The 9 crystals with the cubic Laves structure in the table below were calculated with PBEsol in CP2K 2026.2, and for each we give the elastic constant C44 and density.

\begin{tabular}{lrr}
\hline
crystal & C44 (GPa) & density (g/cm³) \\
\hline
ZrAl2 & 94.53 & 4.61 \\
YAl2 & 58.03 & 3.95 \\
ScAl2 & 69.77 & 3.05 \\
HfW2 & 110.83 & 16.85 \\
ZrCd2 & 47.66 & 8.37 \\
LuAl2 & 61.94 & 6.70 \\
LaAl2 & 43.63 & 4.79 \\
Au2Bi & 31.75 & 15.75 \\
ZrW2 & 99.19 & 13.90 \\
\hline
\end{tabular}

The density and the elastic constant C44 vary largely independently of each other across the table. HfW2 has the highest density in the table, at 16.85 g/cm³, and ScAl2 has the lowest density, at 3.05 g/cm³. The 5 crystals that contain aluminium have a mean density of 4.62 g/cm³, compared with 13.72 g/cm³ for the rest.